The table gives the density and volume per atom of 9 crystals that contain gallium, all of which I computed at the MACE-MPA-0+D3(BJ) level using MACE 0.3.16.

| crystal | structure | density (g/cm³) | volume per atom (Å³) |
|---|---|---|---|
| AlGa2Sb3 | P3m1 | 5.11 | 28.770 |
| GaInTeS | Pmn2_1 | 5.67 | 25.222 |
| GaIn2P3 | Imm2 | 4.52 | 24.015 |
| Ga2CuAgSe4 | I-4 | 5.61 | 23.192 |
| Al3GaSe6 | R3 | 5.08 | 20.409 |
| Ga2AsN | P3m1 | 5.68 | 16.703 |
| Ga2SiGeO7 | Cm | 4.84 | 10.975 |
| Al2GaN3 | P6_3mc | 4.25 | 10.780 |
| Ga2O3 | R-3c | 6.36 | 9.786 |

In these data, knowing the volume per atom of a crystal says little about its density. The density follows from the mean atomic mass and the volume per atom: dividing the former, in u, by the latter, in Å³, and multiplying by 1.6605 yields g/cm³.

The density ranges from 4.25 g/cm³ for Al2GaN3 to 6.36 g/cm³ for Ga2O3. I find a mean density of 4.81 g/cm³ for the 3 crystals that contain aluminium, and of 5.45 g/cm³ for all others.